For 16 crystals that contain phosphorus, the table gives the minimum optical phonon frequency and maximum zone-centre phonon frequency without LO shift that MACE-MPA-0+D3(BJ) calculations in MACE yield. The formula alone fixes the mean atomic mass, so this column does not depend on the calculations.

| crystal | structure | min. optical phonon at Γ (cm⁻¹) | max. phonon at Γ, no LO shift (cm⁻¹) | mean atomic mass (u) |
|---|---|---|---|---|
| GePbAsP | R3m | 12.55 | 361.67 | 96.4 |
| In8As7P | I-42m | 49.49 | 315.07 | 92.1 |
| In5As3P2 | R3m | 31.09 | 328.33 | 86.1 |
| In3AsP2 | P6_3mc | 29.06 | 334.14 | 80.2 |
| In3AsPN | Cm | 58.90 | 479.08 | 77.4 |
| Zn2PCl | P3m1 | −55.65 | 365.11 | 49.3 |
| LiPSe2 | Cm | 53.28 | 352.18 | 49.0 |
| InAuP2O6 | C2 | −71.24 | 1017.27 | 47.0 |
| CdAgPO4 | Cmcm | 46.46 | 1006.32 | 45.0 |
| Ga3BP4 | R3m | 64.52 | 572.34 | 43.0 |
| MgAgPO4 | Cmcm | 62.54 | 1046.49 | 32.4 |
| PS2 | C2/m | −168.26 | 448.28 | 31.7 |
| AlP | wurtzite | 103.59 | 412.90 | 29.0 |
| Al2PN | P-6m2 | −300.71 | 699.00 | 24.7 |
| B2PN | P-6m2 | −223.58 | 1306.89 | 16.7 |
| AlB3PN3 | Cm | 89.21 | 1130.31 | 16.6 |

Of all entries, B2PN has the highest maximum zone-centre phonon frequency without LO shift, at 1306.89 cm⁻¹, and In8As7P the lowest maximum zone-centre phonon frequency without LO shift, at 315.07 cm⁻¹. As a rule, the mean atomic mass is lower where the maximum zone-centre phonon frequency without LO shift is higher. InAuP2O6 runs against this tendency: its maximum zone-centre phonon frequency without LO shift is higher than that of AlP (1017.27 cm⁻¹ against 412.90 cm⁻¹), yet its mean atomic mass is higher (47.0 u against 29.0 u). The 3 crystals that contain oxygen have a mean maximum zone-centre phonon frequency without LO shift of 1023.36 cm⁻¹, the others a mean of 546.56 cm⁻¹.

We write imaginary phonon frequencies as negative values in the table. When one appears, the structure is not stable in the form shown.